Substitution energy and maximum gap near the Fermi level of point defects in crystals that contain gallium

Listed are 13 point defects in crystals that contain gallium with their substitution energy and maximum gap near the Fermi level, as calculated with PBEsol in GPAW 26.7.0.

| crystal | crystal structure | defect | substitution energy (eV) | max. gap near the Fermi level (eV) |
|---|---|---|---|---|
| Al2Ga2SbAs3 | Pmm2 | Ge-doped, cell of 32 atoms | 0.67 | 0.309 |
| Ga6SbAs5 | R3 | Al-doped, cell of 24 atoms | −0.24 | 0.321 |
| GaAlSb2 | P-4m2 | Bi-doped, cell of 32 atoms | 0.43 | 0.363 |
| GaAlAs2 | P3m1 | Ge-doped, cell of 36 atoms | 1.17 | 0.392 |
| AlGa5As6 | P3m1 | Zn-doped, cell of 48 atoms | 0.68 | 0.435 |
| Ga3AlAs4 | I222 | Sn-doped, +0.5% biaxial strain in the (100) plane, cell of 32 atoms | 1.42 | 0.446 |
| GaAs | wurtzite | Sc-doped, cell of 48 atoms | −0.60 | 0.623 |
| AlGa2As3 | Imm2 | Hg-doped, cell of 30 atoms | 1.46 | 0.652 |
| Al5GaAs6 | Pmm2 | Si-doped, cell of 24 atoms | 1.80 | 0.896 |
| GaAl3As4 | P-43m | Zn-doped, cell of 32 atoms | 0.84 | 1.217 |
| GaIn5S6 | – | Zn-doped, sheet, cell of 36 atoms | 0.98 | 1.500 |
| Ga2S3 | P6_1 | Se-doped, cell of 30 atoms | 0.24 | 1.739 |
| ZnGa2S4 | I-4 | Cd-doped, cell of 35 atoms | 0.41 | 2.320 |

The largest maximum gap near the Fermi level is found for Cd-doped ZnGa2S4 and the smallest maximum gap near the Fermi level for Ge-doped Al2Ga2SbAs3, at 2.320 eV and 0.309 eV. In this set, the substitution energy does not follow the maximum gap near the Fermi level in any clear way. Separating the 3 crystals that contain sulfur gives a mean maximum gap near the Fermi level of 1.853 eV for them and 0.565 eV for the rest. Defect energies are for neutral defects, with atoms exchanged with the pure elements.